Table of band gaps for crystals of space group Fm-3m

In VASP, we ran LAK calculations on 9 crystals of space group Fm-3m. The table holds the resulting band gaps. The structures used here come from an earlier relaxation with PBE, not with the method of the present calculations. Keep in mind that the mean atomic mass is given by the formula. It is not an output of the calculations.

```
crystal,mean atomic mass (u),band gap (eV)
Ba2SrIrO6,65.0,0.84
Ba2CaIrO6,60.3,0.75
Li3In,33.9,0.00
Ni3Sn,73.7,0.00
Cs2PtI6,135.8,0.93
TlPb3,206.5,0.00
KTlF3,60.1,2.13
Ba2MgIrO6,58.7,0.62
Rb2CaMgF6,34.9,7.51
```

The series Ba2MgIrO6 0.62 eV, Ba2CaIrO6 0.75 eV, Ba2SrIrO6 0.84 eV replaces one element by the next one down its group, and each replacement raises the band gap. For these crystals, knowing the mean atomic mass tells you little about the band gap.